## Calculated band gaps for crystals of three elements

Here are 10 crystals of three elements. The columns show band gaps. These are calculated values. The method is LDA, and the program is ABINIT 10.8.3. The structures came from an earlier relaxation. That relaxation used rev-vdW-DF2. The mean atomic mass is not a calculated result. It follows from the formula.

| crystal | structure | band gap (eV) | mean atomic mass (u) |
|---|---|---|---|
| B2SbN | P-6m2 | 0.000 | 39.3 |
| Re4Te7Se | P3m1 | 0.000 | 143.1 |
| InAuSi | I4mm | 0.000 | 113.3 |
| GeSn2C | P-6m2 | 0.000 | 80.5 |
| Ga2Ge2O5 | P-3m1 | 0.690 | 40.5 |
| WMoTe4 | P-6m2 | 0.725 | 131.7 |
| Ga2PCl | P-6m2 | 0.757 | 51.5 |
| WMoSe4 | P-6m2 | 0.834 | 99.3 |
| WMoS4 | P-6m2 | 0.839 | 68.0 |
| ZnGeO2 | Cmc2_1 | 1.278 | 42.5 |

The band gap and the mean atomic mass show no clear relation in this table. 3 of the crystals contain molybdenum. Their mean band gap is 0.799 eV. For the others it is 0.389 eV.